Below are 12 point defects in crystals that contain phosphorus with their defect formation energy and maximum gap near the Fermi level. All values are calculated: PBEsol, run in GPAW.

\begin{tabular}{lrrrr}
\hline
crystal & crystal structure & defect & defect formation energy (eV) & max. gap near the Fermi level (eV) \\
\hline
LuPO4 & I4\_1/amd & P-on-Lu antisite, cell of 36 atoms & 8.9 & 4.5 \\
GaAlP2 & P-4m2 & Ga-on-Al antisite, cell of 32 atoms & 0.4 & 1.5 \\
Al2AsP & P-4m2 & As-on-P antisite, cell of 32 atoms & 0.3 & 1.1 \\
AlP & I-4m2 & Al vacancy, −2\% biaxial strain in the (001) plane, cell of 31 atoms & 4.9 & 0.9 \\
Al4As3P & Amm2 & As interstitial, cell of 65 atoms & 3.1 & 0.8 \\
Na6AsPSe8 & P-4 & Na vacancy (site 3 of 4), cell of 31 atoms & 2.5 & 0.6 \\
Al4SbAs2P & Pmm2 & Sb-on-P antisite, cell of 32 atoms & 1.1 & 0.6 \\
BP & zinc blende & B vacancy, cell of 31 atoms & 3.9 & 0.5 \\
Al6AsP5 & Pm & P vacancy (site 3 of 5), cell of 23 atoms & 3.9 & 0.4 \\
AlIn3PN3 & Pm & P-on-In antisite (site 2 of 3), cell of 32 atoms & -0.7 & 0.3 \\
Al5SbAs2P2 & Imm2 & Sb-on-Al antisite (next to 4 As), cell of 30 atoms & 2.5 & 0.3 \\
AgP2 & P2\_1/c & H interstitial, cell of 25 atoms & 1.2 & 0.2 \\
\hline
\end{tabular}

The P-on-Lu antisite in LuPO4 has the highest defect formation energy in the table, 8.9 eV. The P-on-In antisite in AlIn3PN3 has the lowest, -0.7 eV. Sorting by defect formation energy gives no clear order in the maximum gap near the Fermi level.

The energies assume neutral defects. Atoms added or removed come from or go to the pure elements.